### Calculated minimum direct gap and ionisation energy of films that contain hafnium

The table lists the minimum direct gap and ionisation energy of 9 films that contain hafnium, calculated with HSE06@PBE in GPAW 26.7.0. The geometries come from an earlier relaxation with another method, PBEsol.

\begin{tabular}{lrrrr}
\hline
crystal & crystal structure & film & minimum direct gap (eV) & ionisation energy (eV) \\
\hline
HfO2(100) & rutile & 9.6 Å & 6.2 & 8.952 \\
Cs2HfCl6(111) & Fm-3m & 17.9 Å & 5.8 & 7.787 \\
KLaHf2O6(100) & I-42m & 11.4 Å & 5.5 & 7.090 \\
HfSnS4(110) & Imma & 10.3 Å & 2.0 & 6.833 \\
Sr2ZrHfO6(100) & I4/m & 5.7 Å & 5.3 & 6.501 \\
Hf3Se2O4(100) & – & 8 Å, Se at the surface & 1.8 & 6.086 \\
BaLa2HfO6(001) & – & 9 Å, La at the surface & 4.4 & 5.074 \\
Hf3W2O10(001) & – & 8 Å, W at the surface & 1.6 & 4.330 \\
HfSiC2(11-20) & P6\_3mc & 6.7 Å & 1.8 & 4.219 \\
\hline
\end{tabular}

At 6.2 eV, the minimum direct gap of HfO2(100) is the largest. At 1.6 eV, that of Hf3W2O10(001) is the smallest. Crystals with a larger minimum direct gap mostly have a higher ionisation energy. Sr2ZrHfO6(100) and HfSnS4(110) go against it. Although the minimum direct gap of Sr2ZrHfO6(100) (5.3 eV) is larger than that of HfSnS4(110) (2.0 eV), its ionisation energy (6.501 eV) is lower than the 6.833 eV of HfSnS4(110).